## Films with (11-20) faces compared by ionisation energy and band gap

The table lists ionisation energy and band gap for 8 films with (11-20) faces, all calculated with HSE06 in VASP 6.6.1. All structures come from an earlier relaxation with PBE, a different method.

```
crystal              crystal structure             film  ionisation energy (eV)  band gap (eV)
Zn2Hg2TeSe2S(11-20)                R3m           10.7 Å                     5.9           1.59
Al2AsP(11-20)                      R3m            9.9 Å                     6.0           1.54
AlIn2As3(11-20)                   P3m1            8.5 Å                     5.5           1.72
SiGe(11-20)                      P-3m1  4.0 Å, H-capped                     6.0           3.43
SiGe5(11-20)                      P3m1  4.0 Å, H-capped                     5.4           2.63
MgCd2O3(11-20)                    P3m1            7.0 Å                     6.5           2.31
TiHgN2(11-20)                     P3m1            3.4 Å                     5.1           2.68
ZnCdO2(11-20)                      R3m            6.9 Å                     6.7           2.20
```

At the top of the range, ZnCdO2(11-20) reaches an ionisation energy of 6.7 eV. At the bottom stands TiHgN2(11-20) with 5.1 eV. Here, knowing the band gap of a crystal says little about its ionisation energy.